The table below lists the volume per atom and formation energy of 9 crystals of space group P3m1 that contain sulfur. All values were calculated with rev-vdW-DF2 in VASP.

| crystal | volume per atom (Å³) | formation energy (eV/atom) |
|---|---|---|
| Zr2Se3S | 24.43 | -1.45 |
| Hf4Te4SeS3 | 26.66 | -1.21 |
| Ta2MoSe4S2 | 21.23 | -0.83 |
| NbCrSe2S2 | 18.88 | -0.80 |
| NbRe3Se3S5 | 19.08 | -0.48 |
| CrSbS3 | 22.53 | -0.36 |
| Pt3ReSe7S | 20.56 | -0.28 |
| HgPbSeS | 32.76 | -0.24 |
| Re2TeSeS2 | 19.74 | -0.16 |

No crystal here exceeds Re2TeSeS2 in formation energy, which reaches -0.16 eV/atom, and none falls below Zr2Se3S, which comes to -1.45 eV/atom. For this set of crystals, knowing the formation energy says little about the volume per atom. Averaged over the 3 crystals that contain rhenium, the formation energy is -0.31 eV/atom, and over the remaining ones it is -0.81 eV/atom.

Calculations of this kind do not show whether all of these crystals can be made, and some of them exist only on paper.